Calculated with PBE in VASP 6.6.1, the transverse speed of sound and Poisson's ratio of 14 crystals of space group P-4m2 that contain antimony are collected in the table below. Mean atomic masses in the table follow directly from the formulas and are not results of the calculations.

| crystal | transverse speed of sound (km/s) | Poisson's ratio | mean atomic mass (u) |
|---|---|---|---|
| Al2SbP | 3.3 | 0.259 | 51.7 |
| Al3GaSb2P2 | 3.1 | 0.258 | 57.0 |
| Al2SbAs | 2.9 | 0.257 | 62.7 |
| Ga2SbP | 2.7 | 0.235 | 73.0 |
| Ga2SbAs | 2.5 | 0.239 | 84.0 |
| GaAlSb2 | 2.5 | 0.245 | 85.1 |
| Al4BiSb3 | 2.4 | 0.256 | 85.3 |
| AlGa3Sb4 | 2.4 | 0.243 | 90.4 |
| Al2GaInSb4 | 2.3 | 0.257 | 90.7 |
| In2SbP | 2.2 | 0.280 | 95.6 |
| InAlSb2 | 2.2 | 0.268 | 96.3 |
| AlGaIn2Sb4 | 2.1 | 0.266 | 101.7 |
| In2SbAs | 2.0 | 0.280 | 106.6 |
| Y2NiPtSb2 | 2.5 | 0.272 | 112.5 |

Taken over the whole table, a lower transverse speed of sound is mostly found together with a higher mean atomic mass. Compare Y2NiPtSb2 and Al2GaInSb4. Although the mean atomic mass of Y2NiPtSb2 is higher (112.5 u against 90.7 u), its transverse speed of sound (2.5 km/s) is higher than the 2.3 km/s of Al2GaInSb4. Along the series Al2SbP 3.3 km/s, Ga2SbP 2.7 km/s, In2SbP 2.2 km/s, where one element moves down its group, the transverse speed of sound falls at each step.